**Films that contain silver, calculated surface energy and work function**

CP2K 2026.2 calculations with PBE give the surface energy and work function listed here for 14 films that contain silver.

```
crystal            crystal structure    film  surface energy (J/m²)  work function (eV)
InAg2(11-20)                    R-3m   6.3 Å                  0.521               4.129
Ag3Au(11-20)                    R-3m   4.4 Å                  0.947               4.559
CaAg2P2(100)                  I4/mmm   4.2 Å                  0.702               3.320
CaAgP(10-10)                   P-62m  18.3 Å                  0.967               2.491
RhAgO2(11-20)                   R-3m   4.7 Å                  1.303               4.522
Ni3Ag2Sn2(001)                  C2/m   5.1 Å                  1.031               4.351
Hf4InAg(100)                    C2/m  11.6 Å                  2.688               3.893
AgPb(110)                  CsCl type   7.8 Å                  0.408               4.119
Ag3O4(010)                    P2_1/c   4.6 Å                  0.913               6.408
In2Ag(101)                    I4/mcm   6.7 Å                  0.462               3.941
Cd2AgAuSb2(11-20)                R3m   7.1 Å                  0.465               4.489
Ag2Ru(111)              antifluorite   3.6 Å                  0.786               4.477
MgNi2AgGe2(100)               Pmn2_1   4.0 Å                  0.990               4.117
LaAl3Ag(100)                    I4mm   8.7 Å                  1.112               3.938
```

Between the surface energy and the work function of these crystals no clear connection appears. The highest surface energy belongs to Hf4InAg(100) (2.688 J/m²), the lowest to AgPb(110) (0.408 J/m²).